Consider 7 sheets that contain tellurium. For each of them, band gap and electron affinity were calculated with PBEsol, using GPAW 26.7.0, and the results are collected in the table. These values were computed on structures relaxed beforehand with rev-vdW-DF2.

```
crystal	form	band gap (eV)	electron affinity (eV)
WMoTe2Se2	single layer	1.3	3.69
WTe2	turned 180°, Te over a hollow	1.1	3.67
WMoTe4	single layer	1.1	3.66
WMoTe3Se	2 layers	0.9	3.72
GeBiSbTe4	single layer	0.9	4.26
MoTe2	4 layers	0.8	4.05
SnBiSbTe4	turned 180°, Te over Sb	0.4	4.41
```

Next, set band gap against electron affinity. On the whole, the crystals with a larger band gap are those with a smaller electron affinity. Compare WMoTe2Se2 with WMoTe4. With 1.3 eV against 1.1 eV, WMoTe2Se2 has the larger band gap, and still its electron affinity is larger: 3.69 eV against 3.66 eV. Of all entries, SnBiSbTe4 shows the largest electron affinity (4.41 eV), while WMoTe4 shows the smallest (3.66 eV). Splitting the table helps. For the 4 crystals that contain tungsten, the mean electron affinity is 3.69 eV, and for the remaining ones it is 4.24 eV.